# Table of density and net spin moment per atom for crystals of three elements

For 6 crystals of three elements, density and net spin moment per atom were calculated with PBE using CP2K and are tabulated below.

\begin{tabular}{lrr}
\hline
crystal & density (g/cm³) & net moment per atom (μB) \\
\hline
Ta2CrN3 (P-62m) & 11.68 & 0.3 \\
MnBiO3 (R3) & 8.10 & 0.2 \\
MnPdSb (half-Heusler) & 7.63 & 1.4 \\
Mn4Sb3As (P-6m2) & 6.80 & 1.7 \\
AlFe3Si (Pm-3m) & 5.00 & 1.1 \\
Ti3VO8 (Cm) & 3.68 & 0.1 \\
\hline
\end{tabular}

Of all entries, Ta2CrN3 has the highest density and Ti3VO8 the lowest density, at 11.68 g/cm³ and 3.68 g/cm³. Across the table, density and net spin moment per atom vary without a clear relation.